Computed values for crystals that contain aluminium: volume per atom, electronic permittivity and formation energy

The table lists the volume per atom, electronic permittivity and formation energy of 7 crystals that contain aluminium. All values were calculated with PBE in the unnamed code.

| crystal | structure | volume per atom (Å³) | electronic relative permittivity | formation energy (eV/atom) |
|---|---|---|---|---|
| ScAl2InN4 | Pm | 12.729 | 5.92 | -1.00 |
| YAlO3 | R-3c | 10.366 | 4.24 | -3.27 |
| ScAlGa2N4 | Cm | 9.892 | 8.26 | -0.71 |
| Al3GaB2N6 | Cm | 9.144 | 4.99 | -0.92 |
| ScAlGaN3 | C2/c | 9.980 | 7.93 | -0.95 |
| AlP | wurtzite | 20.884 | 8.18 | -0.63 |
| Y2Al2GaInN6 | P1 | 13.832 | 6.04 | -0.96 |

On the whole, the formation energy is higher in crystals whose electronic permittivity is higher. The trend is not without exceptions. Y2Al2GaInN6 is an exception. Its electronic permittivity is higher than that of Al3GaB2N6 (6.04 against 4.99). Yet its formation energy, -0.96 eV/atom, is lower than that of Al3GaB2N6, -0.92 eV/atom. The formation energy ranges from -3.27 eV/atom for YAlO3 to -0.63 eV/atom for AlP.